**Computed elastic constant C12, elastic constant C44, mean nearest-neighbour distance and elastic constant C13 for a set of crystals of space group P-6m2**

The table below collects the elastic constant C12, elastic constant C44, mean nearest-neighbour distance and elastic constant C13 of 16 crystals of space group P-6m2, all of which were calculated with PET-OMat-S in UPET 0.3.1.

```
crystal    C12 (GPa)  C44 (GPa)  mean nearest-neighbour distance (Å)  C13 (GPa)
Co2AsP           159      94.02                                2.341        133
MnGa2SiO6        243      39.57                                1.862         47
Ba2ScAsC          42       4.57                                2.808         23
TiW2CN2          184     204.36                                2.171        139
Y2NiSi3           98      61.00                                2.554         56
Al6NiPt          165      21.89                                2.503         56
NbMnFe4           56      49.52                                2.466         58
GaIn5N6          124      73.99                                2.161         86
Co3Pd            136      69.56                                2.489        104
Ca3SeS2           33      28.66                                2.882         27
TaW2C3           185     204.65                                2.210        182
W3MoN4           209      89.03                                2.197        266
CoAg2Sn2          72      36.93                                2.684         58
ZrVC2            215     129.43                                2.137         85
Co2NiRu          136      89.34                                2.498        114
Co3Pt2Re3        197     104.35                                2.623        153
```

- The largest mean nearest-neighbour distance in the table is found for Ca3SeS2, namely 2.882 Å, and the smallest for MnGa2SiO6, namely 1.862 Å.
- On the whole, crystals with a higher elastic constant C12 tend to have a smaller mean nearest-neighbour distance, although the tendency is not without exceptions.
- Co3Pt2Re3 runs against this tendency: its elastic constant C12 of 197 GPa is higher than that of GaIn5N6 (124 GPa), yet its mean nearest-neighbour distance, 2.623 Å, is larger than the 2.161 Å found for GaIn5N6.